## Calculated density and Poisson's ratio of crystals of three elements

The table below lists the density and Poisson's ratio of 7 crystals of three elements, all calculated with PBEsol in VASP 6.6.1.

```json
[
  {"crystal": "Be4TeS3", "structure": "P-43m", "density (g/cm³)": 3.4, "Poisson's ratio": 0.22},
  {"crystal": "AlIn4N5", "structure": "C2/m", "density (g/cm³)": 7.9, "Poisson's ratio": 0.25},
  {"crystal": "La4Bi3Sb", "structure": "Pm-3m", "density (g/cm³)": 7.8, "Poisson's ratio": 0.28},
  {"crystal": "Ca2Nb2O7", "structure": "C2/m", "density (g/cm³)": 3.6, "Poisson's ratio": 0.35},
  {"crystal": "ZrAl2Ru", "structure": "F-43m", "density (g/cm³)": 6.5, "Poisson's ratio": 0.38},
  {"crystal": "CdCoF4", "structure": "Cmmm", "density (g/cm³)": 5.1, "Poisson's ratio": 0.38},
  {"crystal": "NaAuO", "structure": "Cmme", "density (g/cm³)": 7.1, "Poisson's ratio": 0.44}
]
```

Among these crystals, the highest Poisson's ratio belongs to NaAuO (0.44) and the lowest Poisson's ratio to Be4TeS3 (0.22). As far as this table shows, the Poisson's ratio cannot be told from the density.